# Table of Fermi velocity and density of states near the Fermi level for crystals of two elements

We calculated the Fermi velocity and density of states near the Fermi level of 14 crystals of two elements. The method was r2SCAN+SOC, and the program was VASP. The results are in the table. The crystal structures had been relaxed with PBEsol before these calculations. The mean atomic mass in the table followed directly from each formula.

```
crystal     structure  mean Fermi velocity (×10⁵ m/s)  DOS within 0.2 eV of the Fermi level (states/eV per atom)  mean atomic mass (u)
LuTe          WC type                             3.9                                                      0.955                   151
PdIr             R-3m                             3.9                                                      1.168                   149
TaGe      zinc blende                             4.1                                                      0.710                   127
LuTe        NiAs type                             4.1                                                      0.750                   151
AgIr3          P4/mmm                             4.9                                                      0.705                   171
LuTe      zinc blende                             5.6                                                      0.534                   151
AgMo3          P4/mmm                             5.9                                                      0.699                    99
TaC       zinc blende                             7.5                                                      0.325                    96
CaTl3      Cu3Au type                             8.2                                                      0.472                   163
PtSn2        fluorite                             8.7                                                      0.315                   144
Al2Pt    antifluorite                             9.8                                                      0.377                    83
Si2Sn          P6/mmm                            11.6                                                      0.511                    58
Si2Sn    antifluorite                            12.0                                                      0.534                    58
Si2Sn          I4/mmm                            13.1                                                      0.438                    58
```

Among the crystals that contain silicon, 3 in all, the Fermi velocity averaged 12.2 ×10⁵ m/s. The remaining crystals averaged 6.1 ×10⁵ m/s. A higher density of states near the Fermi level generally went with a lower Fermi velocity. This was a tendency, not a strict rule. The tendency failed for Si2Sn (antifluorite) and TaC. Si2Sn (antifluorite) had a higher density of states near the Fermi level (0.534 states/eV per atom against 0.325 states/eV per atom). But its Fermi velocity of 12.0 ×10⁵ m/s was higher than the 7.5 ×10⁵ m/s of TaC.